This page collects calculated work function and surface energy for 15 films with (001) faces. The calculations were carried out in GPAW 26.7.0 at the PBEsol level.

```
crystal        crystal structure    film  work function (eV)  surface energy (J/m²)
Ti3CN2(001)                 Immm   4.5 Å                 3.2                  3.102
LaTe(001)              rock salt   6.4 Å                 3.2                  0.422
W3Mo2(001)                  C2/m  14.9 Å                 3.9                  3.671
Nb2WMo2(001)                C2/m   8.2 Å                 3.9                  3.368
LiAg2(001)                  P2/m  20.7 Å                 4.0                  0.900
Pb3SeS2(001)                Immm   6.3 Å                 4.2                  0.668
HfTa2Si6(001)               C222   6.6 Å                 4.2                  2.598
Al12W(001)                  Im-3   3.8 Å                 4.2                  1.393
Al2CoNi(001)                P2_1   4.6 Å                 4.4                  2.130
AlMoB(001)                  Cmcm   4.6 Å                 4.4                  3.008
NiCu(001)                   C2/m   7.7 Å                 4.5                  2.379
CuAg(001)                 P2_1/m  12.0 Å                 4.5                  1.320
Ta4GaSe8(001)              F-43m   5.2 Å                 4.7                  0.470
NiB(001)                    Cmcm   4.5 Å                 5.3                  2.804
TaFeO4(001)               P2_1/c  10.2 Å                 5.7                  1.184
```

In this table, work function and surface energy do not appear to be related in any clear way. A mean work function of 4.9 eV is found for the 3 crystals that contain tantalum, compared with 4.1 eV for the rest.